The following table contains the maximum zone-centre phonon frequency without LO shift, density and minimum optical phonon frequency of 10 crystals of space group P3m1. None of the values are measured. They were obtained from calculations with PBE in the unnamed plane-wave code.

```
crystal,"max. phonon at Γ, no LO shift (cm⁻¹)",density (g/cm³),min. optical phonon at Γ (cm⁻¹)
Ge13Sn3,262.1,5.156,27
MgCdSe2,260.6,4.318,45
In2CO,510.3,6.271,76
Nb3VC2,626.2,7.301,60
CdHg2Te2Se,147.9,6.815,20
Be2CdHgS4,621.8,4.792,33
Mg6TeSe4S,358.3,3.138,29
Zn2Hg2SeS3,304.9,6.064,23
Al2SbAs,344.2,3.894,56
Si3Ge5,391.0,4.154,56
```

Of all the entries, CdHg2Te2Se shows the lowest maximum zone-centre phonon frequency without LO shift and Nb3VC2 the highest, with values of 147.9 cm⁻¹ and 626.2 cm⁻¹ respectively. In general, the minimum optical phonon frequency is higher where the maximum zone-centre phonon frequency without LO shift is higher, with some exceptions. A case that does not fit is that of Be2CdHgS4 and Al2SbAs. The maximum zone-centre phonon frequency without LO shift is 621.8 cm⁻¹ for Be2CdHgS4 and 344.2 cm⁻¹ for Al2SbAs, and the minimum optical phonon frequency is 33 cm⁻¹ and 56 cm⁻¹, so the crystal with the higher maximum zone-centre phonon frequency without LO shift here has the lower minimum optical phonon frequency. The crystals Nb3VC2 and Be2CdHgS4 have nearly the same maximum zone-centre phonon frequency without LO shift (626.2 cm⁻¹ and 621.8 cm⁻¹), but clearly different values of minimum optical phonon frequency (60 cm⁻¹ and 33 cm⁻¹). The mean maximum zone-centre phonon frequency without LO shift is 267.9 cm⁻¹ among the 4 crystals that contain selenium and 459.3 cm⁻¹ among those that do not.